# Crystals of three elements: band gaps

The table lists band gaps for 9 crystals of three elements, calculated with r2SCAN+rVV10 in the unnamed code. Before the property calculations, each structure was relaxed with r2SCAN+D3(BJ). Mean atomic masses come from the chemical formulas, not from the calculations.

```
crystal           mean atomic mass (u)  band gap (eV)
WMoTe4 (Cm)                      131.7          0.961
Bi2Sb4Te9 (Cm)                   136.9          0.410
Ga2CdPb2 (Cmmm)                  133.3          0.000
Au2SO4 (Fddd)                     70.0          1.262
Ga2CdSb2 (Cmmm)                   99.1          0.000
VMoO5 (P4/n)                      32.4          0.683
Ga2CdAs2 (Cmmm)                   80.3          0.000
Si5Ge2C5 (Cm)                     28.8          0.000
Bi4Sb2Te9 (C2/m)                 148.5          0.584
```

A plot of mean atomic mass against band gap for these crystals would show scatter rather than a trend.